The table lists the minimum direct gap and effective hole mass of 9 crystals that contain aluminium, calculated with r2SCAN+rVV10 in VASP. Before these calculations, the geometries were relaxed with PBE. The column of mean atomic mass is fixed by the composition and does not depend on the calculations.

| crystal | structure | minimum direct gap (eV) | hole mass (mₑ) | mean atomic mass (u) |
|---|---|---|---|---|
| Al6AsP5 | P3m1 | 2.41 | 0.408 | 33 |
| Al2GaInO6 | Cm | 2.57 | 4.996 | 33 |
| AlGa4N5 | R3m | 2.25 | 0.448 | 38 |
| AlGaInN3 | Cm | 1.53 | 0.538 | 42 |
| AlGa3P4 | R3m | 2.01 | 0.277 | 45 |
| NbAlSn2O6 | P4/mmm | 0.83 | 0.376 | 45 |
| AlGa4P5 | R3m | 2.06 | 0.243 | 46 |
| AlGa4As5 | R3m | 0.79 | 0.115 | 68 |
| AlGa3InAs5 | R3m | 0.41 | 0.111 | 73 |

The smallest effective hole mass, 0.111 mₑ, belongs to AlGa3InAs5, and the largest, 4.996 mₑ, to Al2GaInO6. Ordered by effective hole mass, the crystals fall roughly into the reverse order of mean atomic mass.

Compared with Al6AsP5, AlGaInN3 has a larger effective hole mass (0.538 mₑ against 0.408 mₑ) but a higher mean atomic mass (42 u against 33 u), contrary to the trend. Of the crystals listed, 3 contain indium. Their effective hole mass averages 1.882 mₑ, that of the others 0.311 mₑ. In the series AlGa4N5 0.448 mₑ, AlGa4P5 0.243 mₑ, AlGa4As5 0.115 mₑ, where a single element descends one group of the periodic table, the effective hole mass drops at each step.